# Point defects in crystals that contain tungsten, calculated distance to the site's neighbours, maximum gap near the Fermi level and change in volume per atom

Listed are 9 point defects in crystals that contain tungsten with their distance to the site's neighbours, maximum gap near the Fermi level and change in volume per atom, all computed at the PBE+D3(BJ) level in the unnamed code.

\begin{tabular}{lrrrrr}
\hline
crystal & crystal structure & defect & mean distance to neighbours (Å) & max. gap near the Fermi level (eV) & change in volume (\%) \\
\hline
W2Mo2Se7S & Cm & P-doped, cell of 24 atoms & 2.400 & 0.5 & -1.57 \\
WMoS4 & P-6m2 & 25\% V & 2.344 & 0.7 & -1.14 \\
WMoSe2S2 & P3m1 & Nb-doped, cell of 48 atoms & 2.496 & 0.2 & 0.09 \\
WS2 & R3m & 4.17\% Sb & 2.727 & 0.8 & 0.94 \\
WTeSe & P6\_3mc & V-doped, −1.5\% biaxial strain in the (0001) plane, cell of 24 atoms & 2.571 & 0.5 & -0.98 \\
WMo3S8 & Cm & Ta-doped, cell of 48 atoms & 2.437 & 0.6 & -0.22 \\
W4Te3S5 & Cm & Ta-doped, cell of 24 atoms & 2.502 & 0.5 & 0.45 \\
W2SeS3 & P-3m1 & 16.7\% As & 2.631 & 0.3 & 0.38 \\
WSeS & P-6m2 & Br-doped, cell of 48 atoms & 2.602 & 0.7 & -0.39 \\
\hline
\end{tabular}

WS2 with 4.17% Sb has the largest distance to the site's neighbours in the table (2.727 Å), WMoS4 with 25% V the smallest distance to the site's neighbours (2.344 Å). Crystals with a larger distance to the site's neighbours mostly have a larger change in volume per atom. Against this, V-doped WTeSe has a larger distance to the site's neighbours than Nb-doped WMoSe2S2 (2.571 Å against 2.496 Å) but a smaller change in volume per atom (−0.98 % against 0.09 %). Averaged over the 4 crystals that contain molybdenum, the distance to the site's neighbours is 2.419 Å. Over the others it is 2.607 Å.